### Films with (11-20) faces that contain nitrogen: electron affinity, minimum direct gap and surface energy

In VASP, with PBE, the electron affinity, minimum direct gap and surface energy were calculated for 10 films with (11-20) faces that contain nitrogen, and the table reports the results.

| crystal | crystal structure | film | electron affinity (eV) | minimum direct gap (eV) | surface energy (J/m²) |
|---|---|---|---|---|---|
| AlN(11-20) | P6_3/mmc | 5.0 Å | 3.13 | 1.959 | 2.01 |
| YSc2AlN4(11-20) | R3m | 6.4 Å | 2.16 | 1.460 | 1.93 |
| YScInN3(11-20) | P3m1 | 6.7 Å | 2.89 | 0.902 | 1.79 |
| AlGaInN3(11-20) | P3m1 | 9.9 Å | 4.35 | 0.982 | 1.37 |
| InAlN2(11-20) | R3m | 6.7 Å | 4.31 | 1.121 | 1.35 |
| GaInN2(11-20) | P3m1 | 5.1 Å | 4.71 | 0.552 | 1.31 |
| AlGaB2N4(11-20) | P3m1 | 4.3 Å | 3.45 | 1.519 | 1.12 |
| TiHgN2(11-20) | P3m1 | 5.1 Å | 3.31 | 1.462 | 0.95 |
| CaCN2(11-20) | R-3m | 5.6 Å | 1.70 | 2.716 | 0.66 |
| In4P3N(11-20) | R3m | 8.1 Å | 4.45 | 0.858 | 0.45 |

Where the minimum direct gap is larger, the electron affinity is usually smaller. The tendency does not hold for AlGaB2N4(11-20) and YScInN3(11-20). Of the two, AlGaB2N4(11-20) has the larger minimum direct gap (1.519 eV against 0.902 eV), while its electron affinity is larger: 3.45 eV against 2.89 eV. Averaged over the 5 crystals that contain indium, the electron affinity comes to 4.14 eV. For the others the mean is 2.75 eV.